Listed: 16 point defects in crystals that contain oxygen, with their maximum shift of a host atom, defect formation energy and outward shift of the neighbours from MACE-MPA-0 calculations in MACE.

```
crystal,crystal structure,defect,max. shift of a host atom (Å),defect formation energy (eV),mean outward shift of neighbours (Å)
KNbO3,Amm2,"Nb vacancy, −1% biaxial strain in the (100) plane, cell of 29 atoms",1.61,12.54,-0.3
TaNbO5,Cm,"Ta vacancy, cell of 27 atoms",1.32,13.05,-0.1
Cd3SiO5,P4/nmm,"O vacancy (2-fold site), cell of 35 atoms",0.59,4.72,0.0
Si2GeO6,C2,"O vacancy (site 3 of 3), cell of 53 atoms",0.57,5.70,-0.3
HfSiO4,Cmmm,"O vacancy (next to 2 Si), cell of 23 atoms",0.35,5.68,0.3
MgZn3O4,P3m1,"Mg vacancy, cell of 31 atoms",0.33,6.89,0.2
Mg4SiGeO8,P3m1,"O vacancy (site 4 of 4), cell of 27 atoms",0.31,4.51,-0.3
NaSbO2,C2/c,"Na vacancy, cell of 31 atoms",0.28,2.00,0.1
Li4SiO4,P-1,"O vacancy (site 2 of 4), cell of 53 atoms",0.24,6.15,-0.1
K3Ta2NbB2O12,Amm2,"O vacancy (site 4 of 7), cell of 39 atoms",0.23,5.02,0.0
Bi2SeO2,I4/mmm,"Bi vacancy, cell of 24 atoms",0.20,3.65,0.2
SiGeN2O,Cc,"Si-on-Ge antisite, cell of 30 atoms",0.20,-2.67,-0.1
TaAsO5,P4/nmm,"Ta vacancy, cell of 27 atoms",0.14,18.18,0.0
LaTaO4,Cmc2_1,"O vacancy (site 2 of 4), cell of 23 atoms",0.14,6.43,-0.1
CaO,I4/mmm,"O vacancy, +3% biaxial strain in the (001) plane, cell of 31 atoms",0.13,6.33,0.1
In6PtGe2O9,Fm-3m,"O vacancy (14-fold site), cell of 35 atoms",0.11,2.92,0.0
```

The maximum shift of a host atom does not follow the defect formation energy in any clear way. The Ta vacancy in TaAsO5 has the highest defect formation energy in the table, 18.18 eV, and the Si-on-Ge antisite in SiGeN2O the lowest, -2.67 eV. For the 4 crystals that contain tantalum, the defect formation energy averages 10.67 eV. For the remaining crystals it averages 4.87 eV.